The ionisation energy, mean nearest-neighbour distance, electron affinity and layer spacing given below for 6 sheets that contain selenium were obtained from LDA calculations performed with CP2K 2026.2.

\begin{tabular}{lrrrrr}
\hline
crystal & form & ionisation energy (eV) & mean nearest-neighbour distance (Å) & electron affinity (eV) & layer spacing (Å) \\
\hline
Ge2Sb2Se5 & 2 layers & 4.892 & 2.76 & 4.74 & 15.66 \\
BiSbTeSe2 & parallel, Se over Se & 5.447 & 2.88 & 4.84 & 10.60 \\
InSe & parallel, Se over a hollow & 5.699 & 2.63 & 4.70 & 8.23 \\
GaSe & 2 layers & 5.450 & 2.43 & 3.96 & 7.89 \\
ZrSe2 & 5 layers & 5.600 & 2.66 & 5.50 & 6.02 \\
GeSn3Se8 & 2 layers & 5.967 & 2.62 & 5.70 & 5.79 \\
\hline
\end{tabular}

The values of mean nearest-neighbour distance span the interval between 2.43 Å, for GaSe, and 2.88 Å, for BiSbTeSe2. On the whole, the mean nearest-neighbour distance tends to be larger where the layer spacing is larger. The trend does not hold for Ge2Sb2Se5 and BiSbTeSe2. The layer spacing is larger for Ge2Sb2Se5 (15.66 Å) than for BiSbTeSe2 (10.60 Å), but the mean nearest-neighbour distance of Ge2Sb2Se5, 2.76 Å, is smaller than the 2.88 Å of BiSbTeSe2.